**A table of point defects in crystals that contain arsenic with their density of states near the Fermi level, maximum shift of a host atom and defect formation energy**

We calculated the density of states near the Fermi level, maximum shift of a host atom and defect formation energy for 6 point defects in crystals that contain arsenic with PBE+D3(BJ) in VASP. The results are given in the table.

| crystal | crystal structure | defect | DOS within 0.4 eV of the Fermi level (states/eV per atom) | max. shift of a host atom (Å) | defect formation energy (eV) |
|---|---|---|---|---|---|
| As | Cmce | As interstitial, cell of 25 atoms | 0.26 | 1.422 | 2.2 |
| Sb2AsS2 | C2/m | Sb vacancy (5-fold site), cell of 29 atoms | 0.34 | 0.326 | 2.5 |
| PdAs2 | I4/mmm | As interstitial, cell of 28 atoms | 0.40 | 1.901 | 1.3 |
| NbAs2 | I4/mmm | Nb vacancy, cell of 26 atoms | 0.44 | 0.045 | 2.6 |
| PtAs2 | P-3m1 | As-on-Pt antisite, cell of 27 atoms | 0.45 | 0.119 | 0.3 |
| MoAs2 | I4/mmm | H interstitial, cell of 28 atoms | 0.63 | 0.063 | 2.4 |

When the crystals were compared by maximum shift of a host atom and by density of states near the Fermi level, a larger maximum shift of a host atom was mostly matched by a lower density of states near the Fermi level. One exception was the As interstitial in PdAs2. Its maximum shift of a host atom of 1.901 Å was larger than the 1.422 Å of the As interstitial in As, but its density of states near the Fermi level of 0.40 states/eV per atom was higher than the 0.26 states/eV per atom of the As interstitial in As.